**Results for crystals that contain aluminium: formation energy, mean nearest-neighbour distance and density**

Each of the 10 crystals that contain aluminium below is given with its formation energy, mean nearest-neighbour distance and density. These were calculated with rev-vdW-DF2 in CP2K 2026.2.

| crystal | formation energy (eV/atom) | mean nearest-neighbour distance (Å) | density (g/cm³) |
|---|---|---|---|
| Al2W3Mo3 (R32) | -0.1303 | 2.558 | 12.1 |
| AlGa2Sb2As (C222_1) | -0.2236 | 2.575 | 4.8 |
| NbAlTe2Se2 (P-6m2) | -0.4011 | 2.719 | 6.0 |
| AlGa2AsN2 (C222_1) | -0.4606 | 2.053 | 5.1 |
| Al2CuRu (P4/mmm) | -0.4842 | 2.583 | 6.8 |
| AlWS4 (C2/m) | -0.8595 | 2.335 | 5.1 |
| AlB3N4 (P-43m) | -1.1516 | 1.645 | 3.4 |
| Y3Al2InN6 (P31m) | -1.2745 | 2.037 | 4.7 |
| Al3BN4 (P-43m) | -1.3407 | 1.748 | 3.3 |
| LiAlS2 (I-42d) | -1.4532 | 2.310 | 2.1 |

Most pairs of crystals follow one pattern. The one with the higher density also has the higher formation energy. This does not hold for Al2CuRu and AlGa2Sb2As. Al2CuRu has the higher density of the two, 6.8 g/cm³ against 4.8 g/cm³. Its formation energy of -0.4842 eV/atom is lower than the -0.2236 eV/atom of AlGa2Sb2As. At 12.1 g/cm³, the density of Al2W3Mo3 is the highest here. The density of LiAlS2, 2.1 g/cm³, is the lowest.